**Computed values of change in volume per atom and distance to the site's neighbours for point defects in crystals that contain magnesium**

For this report, the change in volume per atom and distance to the site's neighbours of 15 point defects in crystals that contain magnesium were calculated with PET-OMat-S using UPET 0.3.1, and the results are collected in the following table.

\begin{tabular}{lrrrr}
\hline
crystal & crystal structure & defect & change in volume (\%) & mean distance to neighbours (Å) \\
\hline
MgCuBi & half-Heusler & Ge-doped, cell of 24 atoms & -2.78 & 2.58 \\
MgCuSi & P-62m & 11.1\% Mn & -2.40 & 2.92 \\
Rb2Mg2BiSb & P4mm & Ag-doped, cell of 24 atoms & -0.63 & 3.03 \\
Mg2CdSnSe4 & P4/mmm & Ga-doped, cell of 32 atoms & -0.59 & 2.83 \\
Mg2InAgTe4 & I-42m & Ge-doped, cell of 32 atoms & -0.53 & 2.79 \\
Mg2CoO4 & spinel & Li-doped, cell of 28 atoms & -0.47 & 2.13 \\
Mg3Ti2O7 & Cmc2\_1 & 12.5\% V & -0.27 & 1.97 \\
BaMgSe2 & R-3m & P-doped, cell of 28 atoms & -0.03 & 2.69 \\
Mg2ZnCd3Te6 & C222 & 8.33\% Sb & 0.20 & 2.73 \\
MgSO4 & Cmcm & 16.7\% Cu & 0.68 & 2.17 \\
Mg3Se2S & Imm2 & In-doped, cell of 30 atoms & 1.32 & 2.65 \\
MgCdSn2P4 & I-4 & Sb-doped, cell of 32 atoms & 1.73 & 2.74 \\
MgGa2P2 & P6\_3/mmc & 25\% Y & 2.26 & 2.84 \\
Mg2SiGeO6 & R3 & Au-doped, cell of 40 atoms & 3.17 & 2.34 \\
Mg5ZnSe6 & Cmmm & 16.7\% Br & 3.88 & 2.85 \\
\hline
\end{tabular}

The distance to the site's neighbours does not follow the change in volume per atom in any obvious pattern across this set of crystals. Taking only the 4 crystals that contain oxygen, the mean distance to the site's neighbours is 2.15 Å, while for the remaining crystals it is 2.79 Å. The two ends of the range of distance to the site's neighbours are Ag-doped Rb2Mg2BiSb, with the largest distance to the site's neighbours of 3.03 Å, and Mg3Ti2O7 with 12.5% V, with the smallest distance to the site's neighbours of 1.97 Å.